Below, 9 crystals of space group P-4m2 are compared by their longitudinal speed of sound, shear modulus and mean nearest-neighbour distance. Every entry is a calculated result, obtained with PET-OMAD-S in UPET.

```
crystal      longitudinal speed of sound (km/s)  shear modulus (GPa)  mean nearest-neighbour distance (Å)
SiC3                                     13.328                244.2                                1.685
GeC3                                     10.285                222.7                                1.717
SnC3                                      7.539                119.4                                1.792
LaY3Al8                                   5.709                 49.9                                2.912
GaAlAs2                                   5.042                 36.6                                2.457
AlIn5P6                                   4.978                 32.2                                2.503
SnPbC2                                    4.834                 65.1                                2.209
ZnCdSe2                                   3.898                 21.2                                2.499
GaIn3Sb2As2                               3.760                 23.6                                2.654
```

In general, the shear modulus rises with the longitudinal speed of sound, though not in every case. GaAlAs2 and SnPbC2 run against this tendency. GaAlAs2 has the higher longitudinal speed of sound (5.042 km/s against 4.834 km/s), yet its shear modulus is lower (36.6 GPa against 65.1 GPa). Down the group, the shear modulus falls at each step: SiC3 244.2 GPa, GeC3 222.7 GPa, SnC3 119.4 GPa.